Calculated mean nearest-neighbour distance and elastic constant C12 for crystals with the half-Heusler structure

We calculated the mean nearest-neighbour distance and elastic constant C12 of 14 crystals with the half-Heusler structure with PET-OMat-S, using UPET. The results are listed below. The mean atomic mass was obtained from the formula and is not an output of the runs.

```
crystal  mean nearest-neighbour distance (Å)  mean atomic mass (u)  C12 (GPa)
PtWSi                                  2.572                   136        208
TaNiSi                                 2.450                    89        156
VOsSb                                  2.635                   121        119
VNiSi                                  2.368                    46        118
ZrPtGe                                 2.687                   120        113
CoPdSi                                 2.384                    64        104
HfNiSi                                 2.498                    88         93
ScAuSn                                 2.819                   120         70
InAgAu                                 2.823                   140         62
LaPtSb                                 2.971                   152         55
YPtBi                                  2.921                   164         54
GdNiSb                                 2.773                   113         38
CeCuBi                                 2.934                   138         36
CaMgGe                                 2.943                    46         12
```

The elastic constant C12 ranges from 12 GPa for CaMgGe to 208 GPa for PtWSi. There is a tendency for the mean nearest-neighbour distance to be smaller when the elastic constant C12 is higher.

The tendency does not hold for PtWSi and VNiSi. Although PtWSi has a higher elastic constant C12 (208 GPa against 118 GPa), its mean nearest-neighbour distance of 2.572 Å is larger than the 2.368 Å of VNiSi. The same happens with VOsSb and CoPdSi: VOsSb has the higher elastic constant C12, 119 GPa versus 104 GPa, while its mean nearest-neighbour distance, 2.635 Å, is larger than that of CoPdSi, 2.384 Å. The mean elastic constant C12 is 136 GPa among the 5 crystals that contain silicon and 62 GPa among the rest.